Outward shift of the neighbours, maximum shift of a host atom and density of states near the Fermi level for point defects in crystals that contain tantalum

The following outward shift of the neighbours, maximum shift of a host atom and density of states near the Fermi level of 6 point defects in crystals that contain tantalum come from calculations I ran in VASP with PBE.

```
crystal   crystal structure                                            defect  mean outward shift of neighbours (Å)  max. shift of a host atom (Å)  DOS within 0.4 eV of the Fermi level (states/eV per atom)
TiTaRu2              P4/mmm                      Ta vacancy, cell of 31 atoms                                   0.0                          0.104                                                       0.49
TiTaNbC3               P3m1               Ta-on-Nb antisite, cell of 24 atoms                                   0.0                          0.008                                                       0.33
ZrTa2C3                Immm         C vacancy (site 2 of 2), cell of 29 atoms                                   0.1                          0.118                                                       0.30
TaSiC2                  R3m                      Si vacancy, cell of 27 atoms                                   0.4                          0.407                                                       0.28
TaNbAl6              P4/mmm               Al-on-Ta antisite, cell of 32 atoms                                   0.0                          0.041                                                       0.28
TaAlB4                 Pmmm  Al-on-B antisite (site 1 of 2), cell of 24 atoms                                   0.2                          0.239                                                       0.21
```

Crystals with a larger outward shift of the neighbours mostly have a larger maximum shift of a host atom as well.